## Phosphorus-doped crystals: maximum gap near the Fermi level and change in volume per atom

The following table gives calculated maximum gap near the Fermi level and change in volume per atom for 18 phosphorus-doped crystals. The calculations used PBEsol and were carried out with Quantum ESPRESSO.

| crystal | crystal structure | defect | max. gap near the Fermi level (eV) | change in volume (%) |
|---|---|---|---|---|
| Mg5ZnO6 | C2/m | P-doped, cell of 24 atoms | 1.7 | 8.35 |
| LiCrO2 | R-3m | P-doped, cell of 28 atoms | 0.2 | 5.30 |
| MgZn3O4 | Pm-3m | P-doped, cell of 32 atoms | 0.5 | 5.16 |
| Na3SbO3 | I-43m | P-doped, cell of 28 atoms | 1.5 | 4.53 |
| ScZnGaO4 | R3m | P-doped, cell of 28 atoms | 0.7 | 4.50 |
| KLaTi2O6 | Pmm2 | P-doped, cell of 40 atoms | 0.6 | 4.24 |
| BaSrTi2O6 | I4mm | P-doped, cell of 40 atoms | 0.5 | 4.20 |
| SiC | P6_3mc | P-doped, cell of 32 atoms | 1.0 | 3.76 |
| In2CdO4 | spinel | P-doped, cell of 28 atoms | 0.2 | 3.61 |
| AlGa2N3 | P3m1 | P-doped, cell of 48 atoms | 1.6 | 3.00 |
| RuSi | P2_13 | P-doped, cell of 32 atoms | 0.2 | 0.14 |
| Zn3HgSe2S2 | Pmm2 | P-doped, cell of 32 atoms | 0.6 | 0.06 |
| Zn2Cd4Se3S3 | P3m1 | P-doped, cell of 36 atoms | 0.6 | -0.13 |
| Si | diamond | P-doped, cell of 54 atoms | 0.4 | -0.49 |
| Cd3Te2Se | P3m1 | P-doped, cell of 36 atoms | 0.3 | -0.98 |
| SrAlSnH | P3m1 | P-doped, cell of 36 atoms | 0.6 | -1.69 |
| PbTe | rock salt | P-doped, cell of 32 atoms | 0.5 | -2.02 |
| Al3SbAs2 | P3m1 | P-doped, cell of 24 atoms | 0.8 | -3.09 |

The values of the maximum gap near the Fermi level and of the change in volume per atom appear unrelated across these crystals.